**Comparison of point defects in crystals that contain niobium by change in volume per atom and distance to the site's neighbours**

The table lists the change in volume per atom and distance to the site's neighbours of 10 point defects in crystals that contain niobium, calculated with PBE in VASP 6.6.1.

| crystal | crystal structure | defect | change in volume (%) | mean distance to neighbours (Å) |
|---|---|---|---|---|
| NbPO5 | P4/nmm | Ge-doped, cell of 28 atoms | 1.98 | 1.7418 |
| Nb4AlC3 | P6_3/mmc | 25% Si | -0.72 | 2.9337 |
| TaNbP2 | Imm2 | 16.7% Si | 1.07 | 2.5857 |
| NbAsP | C2/m | 16.7% W | -1.08 | 2.6521 |
| Nb2O5 | C2/c | Sn-doped, cell of 28 atoms | 1.36 | 2.0813 |
| Nb | bcc | 12.5% V | -2.89 | 2.8380 |
| Ta2Nb3N5 | C2 | 10% As | 6.42 | 2.4192 |
| KNbO3 | R3m | 25% Sr | -2.11 | 2.8115 |
| TaNb2N3 | P-6m2 | Ru-doped, cell of 24 atoms | -0.15 | 2.3218 |
| NbFeSb | half-Heusler | 12.5% Zr | 1.07 | 2.6447 |

Ordered by distance to the site's neighbours, the crystals fall roughly into the reverse order of change in volume per atom. The trend does not hold for Nb4AlC3 with 25% Si relative to KNbO3 with 25% Sr. The distance to the site's neighbours is larger for Nb4AlC3 with 25% Si (2.9337 Å) than for KNbO3 with 25% Sr (2.8115 Å), while the change in volume per atom is larger for Nb4AlC3 with 25% Si (-0.72 %) than for KNbO3 with 25% Sr (-2.11 %).